### Crystals of space group P2: volume per atom and density

Below are the volume per atom and density of 15 crystals of space group P2. All values were calculated with MACE-MPA-0 in MACE.

```
crystal       volume per atom (Å³)  density (g/cm³)
GeSnBi2Sb2S8                26.125             5.04
Si4GeSn3                    25.899             4.34
ZrTiSi2Ge2                  16.141             5.84
Zr2HfTiO8                   14.002             5.31
ZrHfCoNi3Si4                13.650             7.51
Hf2TiNbO8                   13.478             6.42
NiCu3Ir4                    13.230            15.97
TaNbIn2O8                   12.588             6.94
Co2NiCu3Ir2                 12.399            12.58
HfTi2GeO8                   12.154             5.41
MgHfTa2O8                   11.909             8.05
SiSn3O8                     11.114             6.38
TaNbGa2O8                   11.050             6.78
Li6BiSbO8                   10.297             5.04
Si2GeSnO8                    9.357             5.55
```

GeSnBi2Sb2S8 has the largest volume per atom in the table, 26.125 Å³, and Si2GeSnO8 has the smallest, 9.357 Å³. The density does not follow the volume per atom in any clear way for these crystals.

The density is calculated as the mean atomic mass divided by the volume per atom, then multiplied by 1.6605 to convert from u per Å³ to g/cm³. Grouping the crystals shows that the 9 which contain oxygen reach a mean volume per atom of 11.772 Å³, against 17.907 Å³ for the others. With a volume per atom of 13.478 Å³, Hf2TiNbO8 is very close to NiCu3Ir4 (13.230 Å³), but its density of 6.42 g/cm³ differs clearly from the 15.97 g/cm³ of NiCu3Ir4.

Whether all of these crystals can be made is not shown by the calculations, and some exist only on paper.